# A table of crystals that contain indium: transverse speed of sound and Young's modulus

Using PET-MAD-S 1.6 in UPET, we calculated the transverse speed of sound and Young's modulus of 12 crystals that contain indium, and the results are collected in the table below. These results do not reveal whether each crystal can be produced in practice. A few of them exist only on paper.

```
crystal      structure  transverse speed of sound (km/s)  Young's modulus (GPa)
GaInN2           P-4m2                             3.421                  199.7
Ga2In3As2P3         Cm                             2.661                   89.6
Nb6AlIn           Pm-3                             2.382                  122.1
AlInBP3             Cm                             3.941                  140.9
InAlN2           P-4m2                             4.036                  230.0
Y2ScZn8In         Pmm2                             2.459                   99.0
AlGaInAsP2        Pmm2                             3.041                   98.4
In5Ag4AuSn2         Cm                             1.247                   38.0
In5Sb4As         I-4m2                             1.988                   57.4
Zn2InN            Cmcm                             1.771                   57.7
ScAl3In4N8          Cm                             3.659                  190.1
YSc4InN6          P2/m                             5.008                  322.6
```

A higher transverse speed of sound tends to go with a higher Young's modulus in this table. The comparison of Ga2In3As2P3 with Nb6AlIn goes against the trend. With 2.661 km/s to 2.382 km/s, Ga2In3As2P3 has the higher transverse speed of sound, but with 89.6 GPa to 122.1 GPa, its Young's modulus is the lower of the two. No crystal in the table has a transverse speed of sound above that of YSc4InN6, which comes to 5.008 km/s, and none falls below that of In5Ag4AuSn2, at 1.247 km/s. If the table is split in two, the 5 crystals that contain nitrogen average 3.579 km/s in transverse speed of sound, while the remaining ones average 2.531 km/s.